Survey of surface energy and work function in films with (11-20) faces that contain platinum

For 8 films with (11-20) faces that contain platinum, the surface energy and work function were calculated with PBEsol in the unnamed plane-wave code. The results follow.

| crystal | crystal structure | film | surface energy (J/m²) | work function (eV) |
|---|---|---|---|---|
| Co2Ni2Pt(11-20) | R3m | 6.4 Å | 2.4 | 4.79 |
| Ni6Pt(11-20) | R-3m | 6.4 Å | 2.4 | 4.80 |
| AuPt(11-20) | WC type | 6.9 Å | 1.7 | 5.17 |
| Al6NiPt3(11-20) | P3m1 | 6.2 Å | 1.6 | 4.72 |
| SrPt2Si(11-20) | P6_222 | 7.2 Å | 1.5 | 3.88 |
| Al4CuPt(11-20) | R-3m | 4.1 Å | 1.5 | 4.56 |
| Mg2PtSn(11-20) | P6_3/mmc | 11.5 Å | 0.9 | 4.13 |
| BaZnGaPt(11-20) | R3m | 6.6 Å | 0.8 | 2.87 |

- A larger work function generally goes with a higher surface energy.
- The trend does not hold for AuPt(11-20) against Co2Ni2Pt(11-20). Although AuPt(11-20) has a larger work function, 5.17 eV compared with 4.79 eV, its surface energy of 1.7 J/m² is lower than the 2.4 J/m² of Co2Ni2Pt(11-20).
- With almost equal work functions, 4.80 eV for Ni6Pt(11-20) and 4.72 eV for Al6NiPt3(11-20), the two crystals still differ markedly in surface energy: 2.4 J/m² against 1.6 J/m².
- Averaged over the 3 crystals that contain nickel, the work function is 4.77 eV. The remaining crystals average 4.12 eV.